## Calculated surface energy, work function and mean nearest-neighbour distance for films that contain palladium

The table below lists the surface energy, work function and mean nearest-neighbour distance of 13 films that contain palladium, all calculated with PBE in VASP 6.6.1.

```
crystal	crystal structure	film	surface energy (J/m²)	work function (eV)	mean nearest-neighbour distance (Å)
PdBi(11-20)	NiAs type	4.3 Å	0.5	3.736	2.7133
NiPdGe2(110)	Pmm2	4.8 Å	0.6	4.644	2.4467
NiPdBiSb(11-20)	P3m1	6.2 Å	0.8	4.442	2.6084
Ca2MgPdPt(100)	Imm2	8.7 Å	0.9	3.235	2.7371
CoPdO2(100)	R-3m	9.6 Å	1.0	4.986	1.9135
MgPd(110)	CsCl type	4.5 Å	1.1	3.896	2.7082
Ag2PdO2(100)	Immm	10.7 Å	1.1	4.857	2.1429
Al2Pd(111)	antifluorite	13.7 Å	1.1	4.209	2.5406
Ti2Pd3(001)	Cmcm	9.3 Å	1.5	4.333	2.5962
Ni3Pd2PtSi3(010)	Amm2	21.3 Å	1.6	4.731	2.3641
FeCoPd(100)	I4mm	7.0 Å	1.9	4.332	2.4192
Ti2PdPtSi2(100)	Pmn2_1	5.7 Å	2.2	4.471	2.4710
HfPdSi(010)	Pnma	7.8 Å	2.2	4.406	2.5355
```

Mean nearest-neighbour distance runs from 1.9135 Å for CoPdO2(100) up to 2.7371 Å for Ca2MgPdPt(100). On the whole, crystals with a larger mean nearest-neighbour distance have a smaller work function. The tendency is not without exceptions. NiPdBiSb(11-20) goes against this: its mean nearest-neighbour distance is larger than that of FeCoPd(100) (2.6084 Å against 2.4192 Å), yet its work function is larger (4.442 eV against 4.332 eV).